The shear modulus, elastic constant C44 and elastic constant C13 of 15 crystals that contain germanium were calculated with PET-OMAD-S in UPET 0.3.1 and are tabulated below. The mean atomic mass is not a calculated result but follows from the chemical formula.

```
crystal     structure  mean atomic mass (u)  shear modulus (GPa)  C44 (GPa)  C13 (GPa)
Si4GeCN8          R3m                  22.1               138.83      94.77       63.4
Li13Ge5         P-3m1                  25.2                25.80      20.56        1.1
Ge3N4            P31c                  39.1                87.41      80.42      101.4
Zn2GeSnO6          R3                  41.8                85.62      77.50      125.8
ZrGeC2           P3m1                  47.0                48.66      28.68      107.4
Ge3Sn3N8          P-6                  49.0                50.82      47.84       26.9
Ge4SeS7           R3m                  49.5                36.53      32.10       24.3
Ge3SeS2         P-3m1                  60.2                36.20      59.47       54.8
Ge5C            I-4m2                  62.5                46.57      55.28       61.6
GeSn2S3         P-3m1                  67.7                28.91      51.53       54.0
SiGe9           I-4m2                  68.2                41.21      51.25       46.9
Ge2Sn        I4_1/amd                  88.0                26.96      34.83       40.6
Ba3GeSe4       P4/mmm                 100.1                21.21      12.69       13.6
GeSn2Te2Se      P-3m1                 107.4                24.32      44.47       40.5
Cs2GeSnI6        P4/m                 121.9                 9.06       6.09        7.0
```

The shear modulus broadly follows the elastic constant C44: crystals whose elastic constant C44 is higher mostly have a higher shear modulus. The tendency does not hold for GeSn2S3 and ZrGeC2: the elastic constant C44 of GeSn2S3 is higher (51.53 GPa against 28.68 GPa), while its shear modulus is lower (28.91 GPa against 48.66 GPa). For the 3 crystals that contain nitrogen, the mean elastic constant C44 is 74.34 GPa, against 39.54 GPa for the others.